## Computed change in volume per atom, density of states near the Fermi level and distance to the site's neighbours for point defects in crystals that contain platinum

For 10 point defects in crystals that contain platinum, the change in volume per atom, density of states near the Fermi level and distance to the site's neighbours were calculated with r2SCAN using the unnamed plane-wave code, and the results are collected below.

```
crystal     crystal structure                      defect  change in volume (%)  DOS within 0.4 eV of the Fermi level (states/eV per atom)  mean distance to neighbours (Å)
AlCuPt2                P4/mmm  Sn-doped, cell of 32 atoms                 1.703                                                       0.21                             2.76
CoNiPt2Si4                 Pm  Al-doped, cell of 32 atoms                 1.843                                                       0.26                             2.59
Pt2Si3               P6_3/mmc  Fe-doped, cell of 30 atoms                -1.882                                                       0.27                             2.35
PtTe2               CdI2 type  Fe-doped, cell of 27 atoms                -1.542                                                       0.34                             2.57
Al2Pt            antifluorite  Ir-doped, cell of 24 atoms                -0.279                                                       0.39                             2.53
AlPt3                  P4/mbm                      25% Zn                 0.074                                                       0.59                             2.69
MnPt3              Cu3Au type  Sn-doped, cell of 32 atoms                 1.135                                                       0.59                             2.80
InPt7                   Fm-3m  Hg-doped, cell of 32 atoms                 0.066                                                       0.98                             2.83
V3Pt                    Pm-3n   W-doped, cell of 32 atoms                 0.660                                                       1.15                             2.80
Pt                        fcc   Y-doped, cell of 36 atoms                 1.385                                                       1.33                             2.83
```

A larger distance to the site's neighbours mostly goes with a higher density of states near the Fermi level, though not in every case. Exceptions exist. One is Sn-doped AlCuPt2, whose distance to the site's neighbours of 2.76 Å is larger than the 2.53 Å of Ir-doped Al2Pt, while its density of states near the Fermi level of 0.21 states/eV per atom is lower than the 0.39 states/eV per atom of Ir-doped Al2Pt. Of all entries, Y-doped Pt has the highest density of states near the Fermi level, at 1.33 states/eV per atom, and Sn-doped AlCuPt2 the lowest density of states near the Fermi level, at 0.21 states/eV per atom.